## Calculated maximum zone-centre phonon frequency without LO shift and volume per atom of crystals that contain lanthanum

Calculations with PET-OMat-S in UPET gave the maximum zone-centre phonon frequency without LO shift and volume per atom shown here. The table contains 9 crystals that contain lanthanum.

| crystal | structure | max. phonon at Γ, no LO shift (cm⁻¹) | volume per atom (Å³) |
|---|---|---|---|
| LaTe | rock salt | 146.2 | 34.1 |
| LaGaAs | I-4m2 | 218.5 | 24.2 |
| La2MgS4 | spinel | 291.8 | 28.3 |
| LaNi2SiBi | I4mm | 332.8 | 19.5 |
| LaTiAl4 | P6/mmm | 361.9 | 20.3 |
| LaTi2BiO6 | P4/mmm | 598.7 | 12.6 |
| Ba2Li3LaO7 | Pmmm | 613.3 | 14.3 |
| La2VCuO6 | P4/mmm | 621.8 | 12.1 |
| LaC2 | I4/mmm | 1645.5 | 17.1 |

The maximum zone-centre phonon frequency without LO shift ranges from 146.2 cm⁻¹ for LaTe to 1645.5 cm⁻¹ for LaC2. Crystals with a larger volume per atom mostly have a lower maximum zone-centre phonon frequency without LO shift. This is a tendency, and exceptions occur. LaC2 and LaTi2BiO6 form an exception. The volume per atom of LaC2 is 17.1 Å³, against 12.6 Å³ for LaTi2BiO6. The maximum zone-centre phonon frequency without LO shift of LaC2 is 1645.5 cm⁻¹, which is higher than the 598.7 cm⁻¹ of LaTi2BiO6.

These calculations do not tell whether each crystal can be made. A few of them have only been described on paper.